The table below gives the band gap and lattice parameter a of 13 crystals with the spinel structure that contain sulfur, calculated with PBEsol in SIESTA. Of the quantities tabulated, only the mean atomic mass is obtained from the formula rather than calculated.

| crystal | mean atomic mass (u) | band gap (eV) | a (Å) |
|---|---|---|---|
| Lu2HgS4 | 96.97 | 0.254 | 11.0239 |
| Lu2CdS4 | 84.37 | 0.860 | 10.9895 |
| Lu2ZnS4 | 77.65 | 0.450 | 10.7386 |
| Cr2HgS4 | 61.83 | 0.000 | 10.1875 |
| MgIn2S4 | 54.60 | 1.717 | 10.8293 |
| Co2PdS4 | 50.36 | 0.000 | 9.4691 |
| Y2MgS4 | 47.19 | 1.624 | 11.0764 |
| Co2NiS4 | 43.54 | 0.000 | 9.2327 |
| Mn2ZnS4 | 43.36 | 0.000 | 9.6937 |
| Cr2CuS4 | 42.25 | 0.000 | 9.7080 |
| CaCo2S4 | 40.88 | 0.726 | 9.9811 |
| MgCo2S4 | 38.63 | 0.584 | 9.6835 |
| MgSc2S4 | 34.64 | 1.429 | 10.6131 |

Taken as a whole, the table suggests that a larger band gap usually accompanies a larger lattice parameter a. An exception is Lu2HgS4 compared with MgSc2S4: although the lattice parameter a of Lu2HgS4 is larger (11.0239 Å against 10.6131 Å), its band gap is smaller (0.254 eV against 1.429 eV).

Descending one group of the periodic table, as in the series Lu2ZnS4 0.450 eV, Lu2CdS4 0.860 eV, Lu2HgS4 0.254 eV, the band gap changes direction along the way. Comparing Lu2HgS4 with Y2MgS4 shows that similar lattice parameters a (11.0239 Å, 11.0764 Å) can coexist with quite different band gaps (0.254 eV, 1.624 eV).